## Calculated formation energy and density of states near the Fermi level of crystals that contain aluminium

Calculations with r2SCAN in GPAW 26.7.0 give the formation energy and density of states near the Fermi level of 10 crystals that contain aluminium, collected in the table. The column of mean atomic mass is derived from the formula alone.

\begin{tabular}{lrrr}
\hline
crystal & formation energy (eV/atom) & mean atomic mass (u) & DOS within 0.2 eV of the Fermi level (states/eV per atom) \\
\hline
Al2Rh (P4/mmm) & -0.746 & 52 & 0.383 \\
TiNbAl4 (Amm2) & -0.446 & 41 & 0.379 \\
Al5Ag (C2/m) & 0.013 & 40 & 0.336 \\
AlCu8 (I4/mmm) & -0.084 & 59 & 0.309 \\
AlPt (CsCl type) & -0.977 & 111 & 0.306 \\
Al2Ir (P4/mmm) & -0.733 & 82 & 0.270 \\
Al2SnC2 (P-3m1) & 0.362 & 39 & 0.228 \\
SrAl2GaAs (P3m1) & -0.493 & 57 & 0.193 \\
Al3InSbN3 (Pm) & -0.593 & 45 & 0.175 \\
AlB2 (P6/mmm) & -0.036 & 16 & 0.117 \\
\hline
\end{tabular}

A higher formation energy mostly goes with a lower mean atomic mass. AlCu8 departs from this trend: its formation energy of −0.084 eV/atom exceeds the −0.593 eV/atom of Al3InSbN3, yet its mean atomic mass of 59 u is higher than the 45 u of Al3InSbN3. The formation energy spans from −0.977 eV/atom for AlPt to 0.362 eV/atom for Al2SnC2.